Calculated values of density of states near the Fermi level, mean nearest-neighbour distance and surface energy are reported here for 15 films that contain tungsten. They were obtained with the unnamed plane-wave code at the PBEsol level.

```
crystal         crystal structure    film  DOS within 0.2 eV of the Fermi level (states/eV per atom)  mean nearest-neighbour distance (Å)  surface energy (J/m²)
NbW2Mo3(100)                 C2/m   4.7 Å                                                        1.4                                 2.60                  4.122
VW3Si6Ge2(100)               C2/m   3.9 Å                                                        1.1                                 2.47                  2.213
Ta5RuW4(110)               P4/mmm   6.8 Å                                                        1.0                                 2.70                  3.225
W2MoSi6(100)                 C2/m   3.9 Å                                                        0.9                                 2.44                  2.518
TaW6(010)                    Fmmm   6.7 Å                                                        0.9                                 2.69                  3.546
TaWMoP3(11-20)               P3m1   8.1 Å                                                        0.7                                 2.41                  2.715
WN(11-20)                 WC type   7.1 Å                                                        0.6                                 2.12                  2.160
W4Mo(0001)                   R-3m  13.6 Å                                                        0.6                                 2.63                  3.872
ZrWC2(11-20)                P-6m2   9.3 Å                                                        0.5                                 2.13                  3.588
W2SiC(11-20)                P-6m2   5.9 Å                                                        0.5                                 2.17                  2.850
TiWO4(100)                  I-4m2   3.9 Å                                                        0.5                                 1.85                  0.896
WMoN2(11-20)                 P3m1   7.3 Å                                                        0.5                                 1.98                  1.587
RuWO4(010)                   Cmmm  10.2 Å                                                        0.4                                 1.94                  1.208
WMoSi4(100)                  C2/m  11.7 Å                                                        0.4                                 2.55                  2.734
WSiC2(11-20)               P6_3mc   4.6 Å                                                        0.2                                 1.86                  2.047
```

Ta5RuW4(110) shows the largest mean nearest-neighbour distance of all entries, 2.70 Å. At the other end of the range lies TiWO4(100), with 1.85 Å. In most cases, a crystal whose surface energy is higher also has a mean nearest-neighbour distance that is larger. ZrWC2(11-20) and VW3Si6Ge2(100) depart from this trend: ZrWC2(11-20) has the higher surface energy (3.588 J/m² against 2.213 J/m²), yet its mean nearest-neighbour distance is smaller (2.13 Å against 2.47 Å). The same departure from the trend is seen for NbW2Mo3(100) and Ta5RuW4(110): the surface energy is higher for NbW2Mo3(100) (4.122 J/m²) than for Ta5RuW4(110) (3.225 J/m²), but the mean nearest-neighbour distance of NbW2Mo3(100) (2.60 Å) is smaller than that of Ta5RuW4(110) (2.70 Å). Although the surface energy is nearly identical for TaW6(010) (3.546 J/m²) and ZrWC2(11-20) (3.588 J/m²), their mean nearest-neighbour distances differ markedly, at 2.69 Å and 2.13 Å.